# Computed density of states near the Fermi level and work function of films that contain nitrogen

Calculations with r2SCAN+rVV10, performed in VASP 6.6.1, yield the density of states near the Fermi level and work function of the 17 films that contain nitrogen listed below. All calculations use structures relaxed beforehand with PBEsol.

| crystal | crystal structure | film | DOS within 0.2 eV of the Fermi level (states/eV per atom) | work function (eV) |
|---|---|---|---|---|
| Ti2NbN3(001) | I4/mmm | 6.4 Å | 0.33 | 3.036 |
| Ta3Mo3N4(110) | P4mm | 6.4 Å | 0.55 | 3.674 |
| Zr2HfN3(10-10) | P-3m1 | 5.5 Å | 0.42 | 3.841 |
| CrMoCN(11-20) | P3m1 | 7.0 Å | 0.51 | 4.184 |
| Zr2Hf2C3N(11-20) | R-3m | 6.5 Å | 0.31 | 3.203 |
| HfTiN(010) | Cmmm | 11.2 Å | 0.76 | 3.679 |
| NbN(11-20) | WC type | 10.3 Å | 0.42 | 4.256 |
| Ti2N(001) | rutile | 6.0 Å | 0.97 | 3.200 |
| TaN(10-10) | NiAs type | 10.0 Å | 0.34 | 4.441 |
| ZrTiN2(010) | Pmmn | 8.8 Å | 0.41 | 2.343 |
| VWCN(11-20) | R3m | 7.5 Å | 0.58 | 4.256 |
| TaVN2(100) | Imm2 | 4.3 Å | 0.96 | 4.142 |
| VW2CN2(010) | Amm2 | 7.1 Å | 0.50 | 4.658 |
| Ca2N(11-20) | R-3m | 5.3 Å | 0.57 | 2.439 |
| Ti2Mo2CN(100) | I-4m2 | 6.3 Å | 0.71 | 4.085 |
| Zr2N(001) | rutile | 6.6 Å | 0.81 | 3.125 |
| Ti3Nb2N5(001) | Immm | 22.8 Å | 0.45 | 3.437 |

Within this table, the density of states near the Fermi level and the work function show no clear relation. With respect to the density of states near the Fermi level, the extremes are Ti2N(001) at 0.97 states/eV per atom and Zr2Hf2C3N(11-20) at 0.31 states/eV per atom. The 3 crystals that contain niobium have a mean density of states near the Fermi level of 0.40 states/eV per atom. For the remaining crystals the mean is 0.60 states/eV per atom.